Below are calculated values for 20 films that contain tin. The table gives the mean nearest-neighbour distance, ionisation energy and electron affinity, computed with PBEsol in VASP 6.6.1.

```json
[
  {"crystal": "SnO2(0001)", "crystal structure": "P3_221", "film": "10.4 Å", "mean nearest-neighbour distance (Å)": 1.946, "ionisation energy (eV)": 7.34, "electron affinity (eV)": 5.6},
  {"crystal": "Hf3SnO8(001)", "crystal structure": "Immm", "film": "6.8 Å", "mean nearest-neighbour distance (Å)": 1.979, "ionisation energy (eV)": 7.62, "electron affinity (eV)": 4.4},
  {"crystal": "ZrSnS4(110)", "crystal structure": "Imma", "film": "10.3 Å", "mean nearest-neighbour distance (Å)": 2.449, "ionisation energy (eV)": 6.20, "electron affinity (eV)": 5.1},
  {"crystal": "Cs2SnBr6(111)", "crystal structure": "Fm-3m", "film": "12.5 Å", "mean nearest-neighbour distance (Å)": 2.872, "ionisation energy (eV)": 6.26, "electron affinity (eV)": 4.7},
  {"crystal": "MgSnN2(11-20)", "crystal structure": "R3m", "film": "3.4 Å", "mean nearest-neighbour distance (Å)": 1.951, "ionisation energy (eV)": 5.43, "electron affinity (eV)": 4.2},
  {"crystal": "Si2SnN4(010)", "crystal structure": "P2_1/m", "film": "7.6 Å", "mean nearest-neighbour distance (Å)": 1.742, "ionisation energy (eV)": 5.66, "electron affinity (eV)": 5.5},
  {"crystal": "Hf2NiPtSn2(11-20)", "crystal structure": "R3m", "film": "4.4 Å", "mean nearest-neighbour distance (Å)": 2.517, "ionisation energy (eV)": 4.24, "electron affinity (eV)": 4.0},
  {"crystal": "Cd2SnPb2S5(11-20)", "crystal structure": "R3m", "film": "8.0 Å", "mean nearest-neighbour distance (Å)": 2.583, "ionisation energy (eV)": 4.85, "electron affinity (eV)": 3.5},
  {"crystal": "SnPb2Te2Se(10-10)", "crystal structure": "P-3m1", "film": "7.7 Å", "mean nearest-neighbour distance (Å)": 2.932, "ionisation energy (eV)": 4.80, "electron affinity (eV)": 4.2},
  {"crystal": "ZnSnSbP(110)", "crystal structure": "–", "film": "9 Å, P at the surface", "mean nearest-neighbour distance (Å)": 2.499, "ionisation energy (eV)": 4.89, "electron affinity (eV)": 4.6},
  {"crystal": "SnSiO4(100)", "crystal structure": "Pmn2_1", "film": "5.9 Å", "mean nearest-neighbour distance (Å)": 1.769, "ionisation energy (eV)": 7.54, "electron affinity (eV)": 6.1},
  {"crystal": "GeSnO4(100)", "crystal structure": "Cmmm", "film": "9.7 Å", "mean nearest-neighbour distance (Å)": 1.910, "ionisation energy (eV)": 7.77, "electron affinity (eV)": 7.1},
  {"crystal": "CdSnAs2(110)", "crystal structure": "I-42d", "film": "4.3 Å", "mean nearest-neighbour distance (Å)": 2.560, "ionisation energy (eV)": 5.28, "electron affinity (eV)": 4.2},
  {"crystal": "Sn2PbTe2Se(11-20)", "crystal structure": "P3m1", "film": "8.8 Å", "mean nearest-neighbour distance (Å)": 2.886, "ionisation energy (eV)": 4.57, "electron affinity (eV)": 4.0},
  {"crystal": "MgSnAs2(110)", "crystal structure": "I-42d", "film": "6.5 Å", "mean nearest-neighbour distance (Å)": 2.583, "ionisation energy (eV)": 5.13, "electron affinity (eV)": 4.7},
  {"crystal": "Sn3Te2Se(11-20)", "crystal structure": "P-3m1", "film": "4.4 Å", "mean nearest-neighbour distance (Å)": 2.835, "ionisation energy (eV)": 4.71, "electron affinity (eV)": 3.7},
  {"crystal": "Zn5Cd3Sn2O10(11-20)", "crystal structure": "–", "film": "8 Å, Sn at the surface", "mean nearest-neighbour distance (Å)": 1.986, "ionisation energy (eV)": 5.41, "electron affinity (eV)": 4.1},
  {"crystal": "Ca2SnO4(010)", "crystal structure": "Pbam", "film": "4.8 Å", "mean nearest-neighbour distance (Å)": 2.102, "ionisation energy (eV)": 4.78, "electron affinity (eV)": 2.3},
  {"crystal": "MgTi2SnO6(0001)", "crystal structure": "–", "film": "9 Å, Sn at the surface", "mean nearest-neighbour distance (Å)": 1.916, "ionisation energy (eV)": 5.84, "electron affinity (eV)": 3.0},
  {"crystal": "Sn5Te4Se(11-20)", "crystal structure": "R-3m", "film": "8.8 Å", "mean nearest-neighbour distance (Å)": 2.908, "ionisation energy (eV)": 4.48, "electron affinity (eV)": 4.1}
]
```

The ionisation energy and the mean nearest-neighbour distance tend to move in opposite directions. A higher ionisation energy usually comes with a smaller mean nearest-neighbour distance. Compare Cs2SnBr6(111) with Ca2SnO4(010). The ionisation energy is 6.26 eV for Cs2SnBr6(111) and 4.78 eV for Ca2SnO4(010). The mean nearest-neighbour distance is 2.872 Å for Cs2SnBr6(111) and 2.102 Å for Ca2SnO4(010), so it is larger for the crystal with the higher ionisation energy. Sn3Te2Se(11-20) and Ca2SnO4(010) are close in ionisation energy, at 4.71 eV and 4.78 eV. In mean nearest-neighbour distance they are far apart, at 2.835 Å and 2.102 Å. Of all crystals in the table, SnPb2Te2Se(10-10) has the largest mean nearest-neighbour distance and Si2SnN4(010) the smallest.